We calculated the substitution energy and change in volume per atom of 11 point defects in crystals that contain thorium with r2SCAN in the unnamed code. The table collects the results.

| crystal | crystal structure | defect | substitution energy (eV) | change in volume (%) |
|---|---|---|---|---|
| ThBiSe | P4/nmm | Zr-doped, cell of 24 atoms | 1.8 | -0.2 |
| ThInNi | P-62m | Mg-doped, cell of 27 atoms | 0.8 | -0.2 |
| ThNi2 | cubic Laves | Au-doped, cell of 24 atoms | 0.1 | 2.3 |
| ThSeO | P4/nmm | S-doped, cell of 24 atoms | -0.3 | -0.8 |
| ThPdSn | half-Heusler | La-doped, cell of 24 atoms | 0.2 | 0.4 |
| ThNi2B2C | I4/mmm | Co-doped, cell of 30 atoms | 0.3 | -0.2 |
| Th8Cd3Cu | P422 | Au-doped, cell of 24 atoms | -1.1 | -0.9 |
| ThAl8Pd4 | I4/mmm | Fe-doped, cell of 26 atoms | 1.7 | -1.5 |
| ThRh2Si2 | I4/mmm | Bi-doped, cell of 25 atoms | 2.5 | 3.6 |
| Th5Bi3 | P6_3/mcm | La-doped, cell of 32 atoms | -0.5 | -0.1 |
| ThTc2Si2 | I4/mmm | La-doped, +1.6% biaxial strain in the (001) plane, cell of 25 atoms | 0.4 | 0.6 |

The data show no clear connection between the substitution energy and the change in volume per atom. In the table, the highest substitution energy belongs to Bi-doped ThRh2Si2 (2.5 eV) and the lowest substitution energy to Au-doped Th8Cd3Cu (-1.1 eV). All defects are neutral. Their energies are given for exchange of atoms with the pure elements.